Crystals that contain selenium: elastic constant C44, longitudinal speed of sound and band gap

For 18 crystals that contain selenium, elastic constant C44, longitudinal speed of sound and band gap were calculated with PBEsol using the unnamed code and are tabulated below.

```
crystal              C44 (GPa)  longitudinal speed of sound (km/s)  band gap (eV)
GaAgSe2 (I-42d)          23.09                                 3.9           0.23
Cd4Hg2SeS5 (P3m1)        14.22                                 3.7           0.18
Hg2SeS (I-42d)           23.27                                 3.1           0.00
Sc2AsSe (R-3m)           74.33                                 5.7           0.00
ZnCd4Te3Se2 (R3m)        13.41                                 3.4           0.22
Hg6Se5S (R3)             11.94                                 3.0           0.00
CdAg2SiSe4 (I-42m)       20.26                                 3.8           0.31
Pb3TeSeS (P3m1)          47.36                                 3.3           0.33
Hg4Te2SeS (P3m1)         11.54                                 2.9           0.00
Zn2Cd2TeSe2S (P3m1)      16.13                                 3.8           0.00
MgCd3Te2Se2 (P3m1)       10.80                                 3.4           0.48
Zn6TeSe5 (P3m1)          22.44                                 4.2           0.43
Sn2SeS (R-3m)            50.89                                 4.1           0.00
ZnCdHgSe3 (P3m1)         15.32                                 3.5           0.00
CaLa2Se4 (I-42d)         30.29                                 4.3           1.63
InCuSe2 (P-4m2)          31.29                                 4.0           0.00
Hg5Te2Se2S (R3m)         11.81                                 2.9           0.00
NiSe (NiAs type)         22.95                                 4.8           0.00
```

In most cases a crystal with a higher elastic constant C44 also has a higher longitudinal speed of sound. The trend does not hold for Pb3TeSeS and Zn6TeSe5. Pb3TeSeS has the higher elastic constant C44, 47.36 GPa against 22.44 GPa, but its longitudinal speed of sound is lower, 3.3 km/s against 4.2 km/s.

Hg2SeS and Cd4Hg2SeS5 also depart from the tendency: the elastic constant C44 of Hg2SeS is higher (23.27 GPa against 14.22 GPa), but its longitudinal speed of sound is lower (3.1 km/s against 3.7 km/s). Hg2SeS and NiSe have nearly the same elastic constant C44 (23.27 GPa and 22.95 GPa) but a clearly different longitudinal speed of sound (3.1 km/s and 4.8 km/s).